## Electron affinity, band gap and ionisation energy of films with (11-20) faces

The electron affinity, band gap and ionisation energy of 18 films with (11-20) faces are listed in the table below. All values were calculated at the LDA level with SIESTA. The structures used here were obtained from a preceding relaxation with PBE.

```
crystal            crystal structure    film  electron affinity (eV)  band gap (eV)  ionisation energy (eV)
LiBiO3(11-20)                   R-3c   5.5 Å                   6.896           0.23                   7.122
Al2GaAsP2(11-20)                P3m1   5.9 Å                   5.137           0.38                   5.520
Ga3InSb4(11-20)                  R3m  11.2 Å                   4.186           0.44                   4.627
CaGaGeH(11-20)                  P3m1  10.4 Å                   3.751           0.51                   4.259
Al3GaSb4(11-20)                  R3m  11.0 Å                   4.242           0.58                   4.820
Al4GaSb5(11-20)                  R3m   8.8 Å                   4.096           0.77                   4.866
SnPbSeS(11-20)                   R3m  12.8 Å                   3.809           0.88                   4.690
Al2InSb2As(11-20)               P3m1   8.7 Å                   4.045           0.91                   4.953
InSb(11-20)                 wurtzite   9.4 Å                   3.952           0.92                   4.875
InAs(11-20)                 wurtzite   6.5 Å                   4.338           1.05                   5.388
MgGaInO4(11-20)                  R3m   5.1 Å                   4.622           1.38                   5.998
GaAlN2(11-20)                   P3m1   4.8 Å                   4.152           1.51                   5.666
Ga5SbAs2P2(11-20)                R3m   4.1 Å                   3.860           1.56                   5.420
Ga2AsP(11-20)                    R3m   4.0 Å                   3.724           1.77                   5.495
Zn3Se2S(11-20)                  P3m1   8.0 Å                   4.015           2.13                   6.145
ScAlN2(11-20)                   P3m1   6.7 Å                   2.158           2.36                   4.517
MgZn4S5(11-20)                   R3m   3.9 Å                   3.104           3.16                   6.260
ScAlO3(11-20)                    R3c   5.1 Å                   3.093           3.61                   6.703
```

A tendency for the band gap to be smaller in crystals whose electron affinity is larger can be seen in the table. Contrary to this tendency, MgGaInO4(11-20) has a larger electron affinity than CaGaGeH(11-20) (4.622 eV against 3.751 eV), while its band gap is larger (1.38 eV against 0.51 eV). When the crystals are grouped, the 3 that contain oxygen show a mean electron affinity of 4.870 eV, while the remainder show 3.905 eV. The largest electron affinity in the table is found for LiBiO3(11-20) (6.896 eV), and the smallest for ScAlN2(11-20) (2.158 eV).